Results for point defects in crystals that contain silver: density of states near the Fermi level and defect formation energy

The table gives density of states near the Fermi level and defect formation energy for 12 point defects in crystals that contain silver, calculated with PBE in CP2K 2026.2.

\begin{tabular}{lrrrr}
\hline
crystal & crystal structure & defect & DOS within 0.4 eV of the Fermi level (states/eV per atom) & defect formation energy (eV) \\
\hline
CaAg & Cmcm & Ca vacancy, cell of 23 atoms & 0.519 & 1.882 \\
InAgAu3 & P3m1 & In vacancy, cell of 29 atoms & 0.353 & 1.484 \\
Al4Ni2AgRu & R-3m & Ru-on-Ni antisite, cell of 32 atoms & 0.343 & -0.265 \\
Al3Ag & P-1 & Ag interstitial, cell of 33 atoms & 0.342 & 2.064 \\
Li2AgSn & Heusler & Sn-on-Ag antisite, cell of 32 atoms & 0.331 & 0.156 \\
Ag3Sb & Pmm2 & Ag vacancy (site 3 of 3), cell of 31 atoms & 0.319 & 0.376 \\
InCu2Ag3 & P-6m2 & In vacancy, cell of 23 atoms & 0.303 & -0.615 \\
Li2Cd4AgAu & R3m & Cd vacancy (next to 1 Ag, 1 Au and 6 Li), cell of 31 atoms & 0.301 & 0.772 \\
Mg2ZnAg & Heusler & Mg-on-Zn antisite, cell of 32 atoms & 0.265 & 0.292 \\
CaAg4Bi2 & R-3m & Bi interstitial, cell of 29 atoms & 0.243 & 1.690 \\
TaAgS3 & Cmcm & S vacancy (10-fold site), cell of 29 atoms & 0.234 & 1.761 \\
Ag5Pb2O6 & P-31m & O vacancy, cell of 25 atoms & 0.178 & 1.700 \\
\hline
\end{tabular}

The defect formation energy and the density of states near the Fermi level appear unrelated across this table. The density of states near the Fermi level ranges from 0.178 states/eV per atom for the O vacancy in Ag5Pb2O6 to 0.519 states/eV per atom for the Ca vacancy in CaAg. The energies refer to neutral defects and to exchange of atoms with the pure elements.